Below are PET-MAD-S 1.6 values of shear modulus and elastic constant C11 for 21 crystals that contain tellurium, obtained with UPET 0.3.1.

```
crystal              shear modulus (GPa)  C11 (GPa)
CdHg2Te3 (P3m1)                     8.55      54.58
RbCu4Te3 (P4/mmm)                   9.08      57.87
Ge4Te3SeS4 (R3m)                   12.28      62.61
Cd8Te4Se3S (P3m1)                  12.71      60.43
Mg2Hg4Te3S3 (P3m1)                 13.97      67.65
InTe (rock salt)                   14.83      72.26
Cd5TeSe4 (I-4m2)                   15.62      71.18
MgPb2TeSe2 (I4/mmm)                17.01      81.50
CdPbTeSe (R3m)                     17.74      72.12
SnPbTeS (P4/mmm)                   22.84      79.93
Zn3HgTe2S2 (P3m1)                  23.19      84.81
MgZn4Te3Se2 (I-4m2)                23.75      86.78
GaCuTe2 (I-42d)                    24.20      71.12
Zn4Te3Se (I-42m)                   25.00      71.14
Zn4CdTe2S3 (R3m)                   25.57      93.13
NbRe3Te4S4 (R3m)                   25.77     116.00
TaRe3Te4S4 (R3m)                   28.45     120.51
Ge2PbTe3 (P-3m1)                   28.88      81.41
Ga2GeTe (I-42d)                    29.47      80.87
GeTe (rock salt)                   37.46     147.09
GaW4Te8 (F-43m)                    42.63     131.49
```

A higher elastic constant C11 tends to go with a higher shear modulus. Counter to this, the shear modulus of MgPb2TeSe2 (17.01 GPa) is lower than that of Zn4Te3Se (25.00 GPa), although MgPb2TeSe2 has the higher elastic constant C11 (81.50 GPa against 71.14 GPa). The elastic constant C11 is highest for GeTe, at 147.09 GPa, and lowest for CdHg2Te3, at 54.58 GPa.